Computed band gap and electron affinity for films that contain arsenic

For 13 films that contain arsenic, the table reports the band gap and electron affinity as calculated with LDA in CP2K 2026.2. The geometries rest on a prior relaxation with PBE, a different method from the one used for the values.

```
crystal              crystal structure                    film  band gap (eV)  electron affinity (eV)
Al3Ga3Bi2SbAs3(010)                 Cm                  19.2 Å            0.3                    4.19
In5As4N(11-20)                     R3m                   4.2 Å            1.4                    4.01
AlTlAsP(010)                        Pm                  18.7 Å            0.5                    4.65
Al2GaIn2As5(11-20)                 R3m                   4.2 Å            1.7                    3.78
Al4GaSb2As3(11-20)                 R3m                   6.3 Å            0.2                    4.99
Al2In3As2P3(11-20)                 R3m                   8.3 Å            1.3                    4.13
Al2Ga3As5(100)                    Imm2                   6.1 Å            0.3                    4.90
Al2Ga2SbAs3(11-20)                 R3m                   6.2 Å            0.3                    4.90
In2AsP(110)                          –  8 Å, As at the surface            1.0                    4.07
AlGa5As6(010)                       Cm                   6.1 Å            0.3                    4.88
Ga3As2P(010)                      Imm2                  12.0 Å            0.9                    4.11
Al4GaAs5(11-20)                    R3m                   8.1 Å            1.1                    4.22
GaInAs2(010)                        Cm                   4.2 Å            1.4                    3.83
```

The table shows a tendency for the electron affinity to be smaller when the band gap is larger. Compared with Al3Ga3Bi2SbAs3(010), AlTlAsP(010) has a larger band gap (0.5 eV against 0.3 eV) and still an electron affinity that is larger (4.65 eV against 4.19 eV). Of all entries, Al4GaSb2As3(11-20) has the largest electron affinity (4.99 eV) and Al2GaIn2As5(11-20) the smallest electron affinity (3.78 eV).